# On the maximum atomic spin moment and band gap on the k-point mesh of crystals that contain oxygen

The following table holds calculated maximum atomic spin moment and band gap on the k-point mesh for 12 crystals that contain oxygen. The calculations used PBE+U and were run in VASP 6.6.1. A gap below 0.1 eV counts as zero.

| crystal | max. spin moment of an atom (μB) | gap on the k-point mesh (eV) |
|---|---|---|
| Cr4Pb2O9F2 (C2/m) | 2.46 | 0.00 |
| Na4InFe3O8 (C2/m) | 4.29 | 2.25 |
| Ba2Y2Ni4O11 (Cmmm) | 1.44 | 0.00 |
| NbVInO6 (P4_2nm) | 1.03 | 1.63 |
| Mn4B6O15 (P1) | 3.91 | 1.31 |
| CaMgFe4O8 (Pmn2_1) | 4.26 | 2.44 |
| Mn5Be3Co4O16 (C2) | 4.55 | 0.93 |
| KFe2O3 (C2/m) | 4.27 | 0.00 |
| Sr4Fe6TeO16 (Fmm2) | 4.20 | 1.86 |
| Sr2Al3NiO8 (P2_1) | 2.11 | 2.14 |
| Cr2IrO6 (P4_2/mnm) | 2.82 | 0.00 |
| Na8Fe2Ag6O9 (P-3) | 4.15 | 0.00 |

CaMgFe4O8 and KFe2O3 have nearly the same maximum atomic spin moment, 4.26 μB and 4.27 μB, but clearly different band gap on the k-point mesh: 2.44 eV against 0.00 eV. No tendency connects the maximum atomic spin moment with the band gap on the k-point mesh among these crystals.